Films with (001) faces: ionisation energy and mean nearest-neighbour distance

Below you'll find ionisation energy and mean nearest-neighbour distance for 9 films with (001) faces. These are calculated values (LDA, run in GPAW).

| crystal | crystal structure | film | ionisation energy (eV) | mean nearest-neighbour distance (Å) |
|---|---|---|---|---|
| Ba2SrS3(001) | – | 9 Å, Ba at the surface | 3.806 | 2.954 |
| SrS(001) | rock salt | 8.9 Å | 4.720 | 2.928 |
| SnSe(001) | rock salt | 8.9 Å | 4.235 | 2.849 |
| PbS(001) | – | 15 Å, Pb at the surface | 4.426 | 2.794 |
| RbF(001) | rock salt | 5.5 Å | 5.989 | 2.654 |
| LiBr(001) | rock salt | 13.5 Å | 6.694 | 2.614 |
| NaF(001) | rock salt | 4.5 Å | 7.159 | 2.253 |
| MgCdO2(001) | – | 8 Å, Cd at the surface | 3.254 | 2.085 |
| BaCO3(001) | Pnma | 8.9 Å | 4.373 | 1.552 |

As far as this table goes, the mean nearest-neighbour distance doesn't follow the ionisation energy in any consistent way.